**Exercise: comparing maximum gap near the Fermi level and defect formation energy across point defects in crystals that contain oxygen**

Let us work through a set of 12 point defects in crystals that contain oxygen. Their maximum gap near the Fermi level and defect formation energy were calculated with GPAW 26.7.0 at the r2SCAN level and are listed below.

| crystal | crystal structure | defect | max. gap near the Fermi level (eV) | defect formation energy (eV) |
|---|---|---|---|---|
| Sc2Si2O7 | C2/m | Sc vacancy, cell of 32 atoms | 4.3 | 15.140 |
| GeSnO4 | P2/c | Sn vacancy, cell of 23 atoms | 1.1 | 11.706 |
| Mg4ZnCdO6 | P2/m | O vacancy (site 3 of 4), cell of 23 atoms | 1.3 | 7.195 |
| ScAl3O6 | Cm | O vacancy (next to 2 Al and 1 Sc), cell of 29 atoms | 2.3 | 6.734 |
| ZnAl4CdO8 | F-43m | O vacancy (next to 3 Al and 1 Zn), cell of 27 atoms | 2.5 | 6.256 |
| BAsO4 | I-4 | As-on-B antisite, cell of 30 atoms | 3.4 | 5.628 |
| SiGeO4 | P-42_1m | O interstitial, cell of 25 atoms | 3.9 | 4.645 |
| SnSiO4 | Cmmm | O vacancy (4-fold site), cell of 23 atoms | 2.8 | 4.061 |
| Ge4PbO9 | C2 | H interstitial, cell of 29 atoms | 4.2 | 1.778 |
| HfO2 | I4_1/amd | O vacancy, cell of 29 atoms | 3.2 | 1.278 |
| SrO | rock salt | O vacancy, cell of 31 atoms | 2.8 | 0.954 |
| Ta2O5 | Cmmm | K interstitial, cell of 29 atoms | 2.8 | −1.250 |

The defect formation energy ranges from −1.250 eV for the K interstitial in Ta2O5 up to 15.140 eV for the Sc vacancy in Sc2Si2O7. Plotting maximum gap near the Fermi level against defect formation energy for this table would show a scatter without a clear trend.

The defects are neutral, and their energies are for atoms exchanged with the pure elements.